## Crystals of four elements: density, volume per atom and band gap

We calculated the density, volume per atom and band gap of 16 crystals of four elements. The method was r2SCAN, and the program was the unnamed code.

```
crystal,structure,density (g/cm³),volume per atom (Å³),band gap (eV)
CsPbI2Br,P4/mmm,4.66,48.0,1.75
Ag2HgSiSe4,I-4,6.09,25.9,0.75
BaMgAsF,P4/nmm,4.57,23.2,1.96
KZnPF,P4/nmm,2.90,22.1,0.00
HgC2S2N2,C2/m,3.66,20.5,2.63
BaZnPF,P4/nmm,5.15,20.4,0.72
BeCu2GeSe4,I-4,5.38,20.3,0.62
PbSbBrO2,Cmcm,7.26,20.2,2.37
Cu2ZnSnS4,I-4,4.60,19.8,0.47
LaRuAsO,P4/nmm,7.54,18.2,0.00
La2FeCo2C,Immm,7.17,17.9,0.00
H3C5I2N,Fmm2,2.89,17.3,3.34
YbTl2ClO4,P4/mmm,8.74,16.2,0.00
H6C2SO2,Cmcm,1.49,9.6,6.82
H4CN2O,P-42_1m,1.37,9.1,5.58
BH12C3N,R3m,0.87,8.2,6.83
```

In this table, the density mostly falls as the band gap rises. A few crystals may depart from this. Compare PbSbBrO2 with KZnPF. The band gap is 2.37 eV for PbSbBrO2 and 0.00 eV for KZnPF. The density, however, is 7.26 g/cm³ for PbSbBrO2 and 2.90 g/cm³ for KZnPF, so that of PbSbBrO2 is higher.

Whether every crystal listed here can be made is not shown by these calculations. Some are known only on paper.